The table lists the minimum optical phonon frequency, Young's modulus and bulk modulus of 14 crystals that contain germanium. All values were calculated with GFN1-xTB in tblite.

```
crystal     structure  min. optical phonon at Γ (cm⁻¹)  Young's modulus (GPa)  bulk modulus (GPa)
Si9GeSn6          R3m                               18                     32                59.5
Ge6SnPb            Pm                               19                     63                60.6
Ge4Sn5C           R3m                               21                     42                67.7
Ge7Sn5             P3                               30                     65                65.2
Ge4SnC3          P3m1                               33                    116               107.5
Si8GeSn           R3m                               39                     97                78.1
Si5Ge3SnC3       P3m1                               42                    110               101.9
SiGe4Sn            C2                               43                     80                52.3
Si2Ge3Sn         C222                               44                     84                73.8
SiGe11             Cm                               48                     85                68.1
Ge4C             C2/m                               51                     96                87.4
Si7GeSnC7        P3m1                               54                    237               172.5
Si14GeSn        P-4m2                               70                    107                82.1
GeSnC14          Amm2                              181                    612               373.6
```

The largest value of the bulk modulus is 373.6 GPa, for GeSnC14. The smallest is 52.3 GPa, for SiGe4Sn. Crystals with a higher Young's modulus mostly have a higher bulk modulus.

Compare SiGe4Sn and Ge4Sn5C. SiGe4Sn has a higher Young's modulus, 80 GPa against 42 GPa. Yet its bulk modulus is lower, 52.3 GPa against 67.7 GPa. The 6 crystals that contain carbon have a mean bulk modulus of 151.8 GPa. The others have a mean of 67.5 GPa.